### Results for the formation energies of crystals that contain antimony

Using CP2K 2026.2 and PBE, we determined the formation energies of 15 crystals that contain antimony. The table summarizes these results. Values of the mean atomic mass were taken from the formula of each crystal rather than from the calculations.

```
crystal             mean atomic mass (u)  formation energy (eV/atom)
TaSbO4 (Pnna)                         61                      -2.187
Al6SbN5 (P3m1)                        29                      -1.096
KNa2SbI6 (P4/m)                       97                      -0.925
Na4NbSbAs4 (I222)                     61                      -0.329
Ga4SbAs3 (Cm)                         78                      -0.295
Al2Ga3Sb2As3 (R3m)                    73                      -0.276
AlGa3Sb2P2 (Fmm2)                     68                      -0.262
Ga2SbAs (P-4m2)                       84                      -0.230
Al2SbP3 (P3m1)                        45                      -0.208
GaIn2SbAs2 (P3m1)                     95                      -0.202
GaIn3Sb4 (P-43m)                     113                      -0.142
AlIn5Sb6 (P3m1)                      111                      -0.131
Sb2As2Te5Se (Pm)                     111                      -0.066
SnSb (zinc blende)                   120                       0.173
Al2AgSn2Sb (P-6m2)                    87                       0.195
```

Of the crystals listed, Al2AgSn2Sb had the highest formation energy (0.195 eV/atom) and TaSbO4 the lowest (-2.187 eV/atom). A higher mean atomic mass was, as a rule, accompanied by a higher formation energy. One deviation concerned KNa2SbI6 and Al2SbP3. Although KNa2SbI6 had the higher mean atomic mass, with 97 u against 45 u, its formation energy (-0.925 eV/atom) was lower than that of Al2SbP3 (-0.208 eV/atom). These results did not indicate whether all listed crystals are accessible in practice, and some of them have been described only on paper.